## Computed density and lattice parameter a for crystals with the rock-salt structure

For this table we took 8 crystals with the rock-salt structure and ran revPBE+D3(BJ) calculations in VASP 6.6.1 to get their density and lattice parameter a. Unlike the other columns, the mean atomic mass needed no calculation, since the formula fixed it.

| crystal | mean atomic mass (u) | density (g/cm³) | a (Å) |
|---|---|---|---|
| EuS | 92 | 6.5 | 5.738 |
| BaO | 77 | 5.9 | 5.582 |
| MgS | 28 | 2.8 | 5.113 |
| MnS | 43 | 4.6 | 5.021 |
| LiCl | 21 | 2.3 | 4.999 |
| HfB | 95 | 11.5 | 4.786 |
| TaN | 97 | 15.5 | 4.375 |
| TiC | 30 | 5.1 | 4.271 |

There was a rough trend: a higher mean atomic mass tended to come with a higher density. MnS and TiC were among the cases that broke the trend. With 43 u, MnS had a mean atomic mass that was higher than the 30 u of TiC, and still its density of 4.6 g/cm³ was lower than the 5.1 g/cm³ of TiC.

Even with heavier atoms, MnS ended up less dense than TiC, since its volume per atom was 15.82 Å³ and that of TiC was only 9.74 Å³. Of all the crystals, TaN had the highest density, 15.5 g/cm³, and LiCl had the lowest density, 2.3 g/cm³.